This table gives calculated values of the formation energy and volume per atom for 11 crystals that contain indium. All calculations were carried out with r2SCAN in the unnamed code.

```
crystal        structure  formation energy (eV/atom)  volume per atom (Å³)
ScZn3InO6            R3m                      −2.122                12.393
In3Au12Sb           Fmm2                      −0.085                18.700
In2HgTe4            Aem2                      −0.399                36.322
InCu2Sn            P-6m2                      −0.004                18.439
In4SbAs3           P-43m                      −0.334                30.154
In4SbAs3              Cm                      −0.330                30.129
InAs           rock salt                      −0.159                22.935
RbIn               Fd-3m                      −0.110                35.290
Al6GaInAs8          Imm2                      −0.570                23.508
MgZr2In2CdNi4       Amm2                      −0.264                16.859
Al2InB3Sb3As3         Cm                       0.221                21.737
```

The largest volume per atom here is that of In2HgTe4, 36.322 Å³, and the smallest is found for ScZn3InO6, 12.393 Å³. Knowing the formation energy of a crystal in this table tells us little about its volume per atom.